The table below lists density and formation energy for 8 crystals that contain rhodium, all calculated with MACE-MPA-0 in MACE.

```
crystal,structure,density (g/cm³),formation energy (eV/atom)
CaRhO3,Cmcm,5.511,-1.84
Rh3Pb2Te2,R-3m,10.331,-0.23
Li2InRhO4,P-3m1,4.664,-1.47
TaRhO4,I4_1md,8.291,-2.10
Al2CoRh,P4/mmm,7.112,-0.83
Cd2RhW,Heusler,12.096,0.70
RhIr3O8,P2/m,10.098,-0.95
RhIrSb2Se2,P2_1,9.458,-0.50
```

In this set the density is highest for Cd2RhW (12.096 g/cm³) and lowest for Li2InRhO4 (4.664 g/cm³). In most cases, a crystal whose formation energy is higher also has a higher density.

Compared with TaRhO4, Li2InRhO4 has a higher formation energy, −1.47 eV/atom against −2.10 eV/atom. Even so, its density of 4.664 g/cm³ is lower than that of TaRhO4, 8.291 g/cm³. Averaged over the 4 crystals that contain oxygen, the density is 7.141 g/cm³, against 9.749 g/cm³ for the rest.